The table below lists the density of states near the Fermi level, density and volume per atom of 9 crystals of three elements, all calculated with PBE in GPAW.

```json
[
  {"crystal": "Ru2MoSi6 (Immm)", "DOS within 0.2 eV of the Fermi level (states/eV per atom)": 0.26, "density (g/cm³)": 6.39, "volume per atom (Å³)": 13.5},
  {"crystal": "ScAl2As3 (P-6m2)", "DOS within 0.2 eV of the Fermi level (states/eV per atom)": 0.23, "density (g/cm³)": 4.63, "volume per atom (Å³)": 19.3},
  {"crystal": "Hg3SnS4 (Cmmm)", "DOS within 0.2 eV of the Fermi level (states/eV per atom)": 0.25, "density (g/cm³)": 7.94, "volume per atom (Å³)": 22.2},
  {"crystal": "RbNbF3 (cubic perovskite)", "DOS within 0.2 eV of the Fermi level (states/eV per atom)": 1.23, "density (g/cm³)": 4.73, "volume per atom (Å³)": 16.5},
  {"crystal": "AlCo6W (P-6m2)", "DOS within 0.2 eV of the Fermi level (states/eV per atom)": 1.12, "density (g/cm³)": 10.14, "volume per atom (Å³)": 11.6},
  {"crystal": "NiCuRh (I4mm)", "DOS within 0.2 eV of the Fermi level (states/eV per atom)": 1.28, "density (g/cm³)": 9.92, "volume per atom (Å³)": 12.6},
  {"crystal": "Sc3AlN (Pm-3m)", "DOS within 0.2 eV of the Fermi level (states/eV per atom)": 0.48, "density (g/cm³)": 3.40, "volume per atom (Å³)": 17.2},
  {"crystal": "Ba6NaSc (P-6m2)", "DOS within 0.2 eV of the Fermi level (states/eV per atom)": 1.97, "density (g/cm³)": 3.50, "volume per atom (Å³)": 52.9},
  {"crystal": "KAgBr3 (R3c)", "DOS within 0.2 eV of the Fermi level (states/eV per atom)": 0.33, "density (g/cm³)": 4.14, "volume per atom (Å³)": 31.1}
]
```

The highest density of states near the Fermi level in the table belongs to Ba6NaSc, at 1.97 states/eV per atom, and the lowest to ScAl2As3, at 0.23 states/eV per atom. In this table there is no clear relation between the volume per atom and the density of states near the Fermi level.